Calculated bulk modulus, maximum zone-centre phonon frequency without LO shift and longitudinal speed of sound for crystals that contain palladium

The following table gives the bulk modulus, maximum zone-centre phonon frequency without LO shift and longitudinal speed of sound for 9 crystals that contain palladium. The values are results of PET-OMat-S calculations run in UPET 0.3.1.

\begin{tabular}{lrrrr}
\hline
crystal & structure & bulk modulus (GPa) & max. phonon at Γ, no LO shift (cm⁻¹) & longitudinal speed of sound (km/s) \\
\hline
Pd3PtSi4 & Pm & 150 & 378.45 & 5.169 \\
CoNi2Pd & Pmm2 & 178 & 261.97 & 5.282 \\
VPdSi2 & Pmc2\_1 & 149 & 407.34 & 6.155 \\
Cu2AuPdSn2 & I4mm & 93 & 182.31 & 3.492 \\
NiPdPtSi6 & Imm2 & 136 & 370.98 & 4.926 \\
Mg7Pd3 & Im-3m & 58 & 284.29 & 4.521 \\
CoPdSi2 & P4/mmm & 166 & 378.04 & 5.173 \\
Fe2Co7Pd & P3m1 & 147 & 274.66 & 4.898 \\
Pd5Pb3 & Pbam & 73 & 167.31 & 2.728 \\
\hline
\end{tabular}

The longitudinal speed of sound and the maximum zone-centre phonon frequency without LO shift show a broad tendency to go together. Crystals with a higher longitudinal speed of sound mostly also have a higher maximum zone-centre phonon frequency without LO shift. The trend does not hold for all pairs. The longitudinal speed of sound of CoNi2Pd is higher than that of NiPdPtSi6 (5.282 km/s against 4.926 km/s), but its maximum zone-centre phonon frequency without LO shift is lower (261.97 cm⁻¹ against 370.98 cm⁻¹). Taken as a group, the 4 crystals that contain silicon have a mean maximum zone-centre phonon frequency without LO shift of 383.70 cm⁻¹, against 234.11 cm⁻¹ for the rest of the table. Although the longitudinal speed of sound of NiPdPtSi6 (4.926 km/s) is close to that of Fe2Co7Pd (4.898 km/s), the two differ clearly in maximum zone-centre phonon frequency without LO shift, with 370.98 cm⁻¹ against 274.66 cm⁻¹.